## Films that contain oxygen: minimum direct gap, electron affinity and ionisation energy

For 13 films that contain oxygen, the minimum direct gap, electron affinity and ionisation energy were calculated with LDA. The calculations were run in CP2K, and the results are collected in the table. The calculations were done on structures that had previously been relaxed with HSE06.

```
crystal           crystal structure    film  minimum direct gap (eV)  electron affinity (eV)  ionisation energy (eV)
ScVO4(001)                   I4_1/a   7.9 Å                    2.508                    5.67                     8.1
Mg2ZnCdO4(11-20)               P3m1   6.7 Å                    1.510                    4.36                     5.9
Bi2SeO6(110)                   Ccce  10.7 Å                    2.615                    4.29                     6.9
ZnAlNO(100)                  Pca2_1  11.0 Å                    1.792                    4.06                     5.8
InBiO3(11-20)                   R3c  11.7 Å                    2.460                    4.11                     6.5
Y2ZnNiO6(11-20)                 R-3   8.1 Å                    0.338                    6.17                     6.5
SnO2(110)                      Pbcn  11.0 Å                    0.994                    6.51                     7.5
LaBiO4(001)                    C2/c  10.3 Å                    0.735                    5.22                     6.0
Bi2SO2(100)                    Pnnm   7.6 Å                    1.586                    3.77                     5.3
MgNiO3(0001)                    R-3   9.0 Å                    1.267                    6.65                     7.9
SnPb3O6(11-20)                  R-3  11.9 Å                    0.889                    4.57                     5.5
Zn2GaNO2(100)                Cmc2_1   9.6 Å                    1.449                    4.50                     5.9
Pb3O4(100)                     Pbam  13.6 Å                    1.441                    5.21                     6.6
```

A tendency can be seen for the ionisation energy to be higher in crystals whose electron affinity is larger. This does not hold for every pair. LaBiO4(001) has a larger electron affinity than Bi2SeO6(110) (5.22 eV against 4.29 eV), but a lower ionisation energy (6.0 eV against 6.9 eV). Of all crystals in the table, Bi2SO2(100) has the lowest ionisation energy (5.3 eV) and ScVO4(001) the highest (8.1 eV).